The table lists the formation energies of 6 crystals of space group C2, as calculated with RPA@r2SCAN in VASP 6.6.1. The calculations were done on structures that had previously been relaxed with r2SCAN. The mean atomic mass is not a calculated result but follows from the formula.

\begin{tabular}{lrr}
\hline
crystal & formation energy (eV/atom) & mean atomic mass (u) \\
\hline
Ta2SiGe3 & -0.236 & 101.3 \\
AlPSe2S2 & -0.644 & 46.7 \\
ZrTiN2 & -1.761 & 41.8 \\
InPSe2S2 & -0.441 & 61.3 \\
ScPSe2S2 & -0.906 & 49.7 \\
Ti2SiGe3 & -0.389 & 57.0 \\
\hline
\end{tabular}

Crystals with a higher mean atomic mass tend to have a higher formation energy as well. InPSe2S2 and Ti2SiGe3 go against this. Although the mean atomic mass of InPSe2S2 (61.3 u) is higher than that of Ti2SiGe3 (57.0 u), a lower formation energy is obtained for InPSe2S2: -0.441 eV/atom against -0.389 eV/atom. The highest formation energy in the table is found for Ta2SiGe3 (-0.236 eV/atom), the lowest for ZrTiN2 (-1.761 eV/atom).